# A table of maximum gap near the Fermi level, maximum shift of a host atom and defect formation energy for germanium interstitials in crystals that contain germanium

Listed below are 7 germanium interstitials in crystals that contain germanium with their maximum gap near the Fermi level, maximum shift of a host atom and defect formation energy, each worked out in GPAW 26.7.0 with PBEsol.

<table>
<tr><th>crystal</th><th>crystal structure</th><th>defect</th><th>max. gap near the Fermi level (eV)</th><th>max. shift of a host atom (Å)</th><th>defect formation energy (eV)</th></tr>
<tr><td>SiGeO4</td><td>C222_1</td><td>Ge interstitial, cell of 25 atoms</td><td>2.39</td><td>0.8</td><td>2.73</td></tr>
<tr><td>SiGe2SnO8</td><td>C2</td><td>Ge interstitial, cell of 25 atoms</td><td>1.94</td><td>1.8</td><td>0.88</td></tr>
<tr><td>Si3Ge3N8</td><td>P31c</td><td>Ge interstitial, cell of 29 atoms</td><td>1.84</td><td>0.3</td><td>4.02</td></tr>
<tr><td>CsRbGe2Br6</td><td>Pm</td><td>Ge interstitial, cell of 31 atoms</td><td>1.72</td><td>1.4</td><td>1.33</td></tr>
<tr><td>Si5Ge</td><td>Imm2</td><td>Ge interstitial, cell of 31 atoms</td><td>0.42</td><td>0.2</td><td>3.38</td></tr>
<tr><td>Si13Ge</td><td>Cm</td><td>Ge interstitial, cell of 29 atoms</td><td>0.37</td><td>0.2</td><td>3.32</td></tr>
<tr><td>SiGe</td><td>Cm</td><td>Ge interstitial, cell of 33 atoms</td><td>0.21</td><td>0.2</td><td>3.28</td></tr>
</table>

No crystal here goes above the maximum gap near the Fermi level of the Ge interstitial in SiGeO4, which is 2.39 eV, or below that of the Ge interstitial in SiGe, which is 0.21 eV. The maximum gap near the Fermi level and the maximum shift of a host atom mostly go up together in this table: a larger maximum gap near the Fermi level usually comes with a larger maximum shift of a host atom. Not all crystals follow this pattern. The maximum gap near the Fermi level is larger for the Ge interstitial in SiGeO4 (2.39 eV) than for the Ge interstitial in SiGe2SnO8 (1.94 eV), whereas the maximum shift of a host atom of the Ge interstitial in SiGeO4 (0.8 Å) is smaller than that of the Ge interstitial in SiGe2SnO8 (1.8 Å).

The defect energies are for neutral defects, with atoms exchanged with the pure elements.